**Crystals of three elements: mean nearest-neighbour distance and formation energy**

We calculated the mean nearest-neighbour distance and formation energy of 10 crystals of three elements. The method was PBE+D3(BJ), and the program was VASP. The mean atomic mass is given for reference. It is obtained from the formula, not from the calculations.

| crystal | mean nearest-neighbour distance (Å) | formation energy (eV/atom) | mean atomic mass (u) |
|---|---|---|---|
| WMoTe4 (Pm) | 2.74 | −0.16 | 132 |
| ZrWSe4 (P-6m2) | 2.61 | −0.80 | 98 |
| Ti2I3Br3 (Pm) | 2.64 | −1.27 | 90 |
| GeSn3Se8 (P-3m1) | 2.70 | −0.30 | 88 |
| BiSb3S6 (R3m) | 2.72 | −0.37 | 77 |
| ZrSeS (P6_3mc) | 2.61 | −1.34 | 67 |
| P2Te2O (P4/nmm) | 2.38 | 0.03 | 67 |
| Nb3ReS8 (R3m) | 2.42 | −1.11 | 60 |
| B4AsN3 (P-6m2) | 1.62 | 0.23 | 20 |
| B7SbN8 (Cm) | 1.49 | −0.91 | 19 |

Of all crystals listed, WMoTe4 has the largest mean nearest-neighbour distance (2.74 Å). B7SbN8 has the smallest mean nearest-neighbour distance (1.49 Å). The mean nearest-neighbour distance generally increases with the mean atomic mass. This holds for most, though not necessarily all, of the crystals. ZrWSe4 and BiSb3S6 run against this trend. ZrWSe4 has the higher mean atomic mass (98 u against 77 u). Yet its mean nearest-neighbour distance is smaller, at 2.61 Å against 2.72 Å.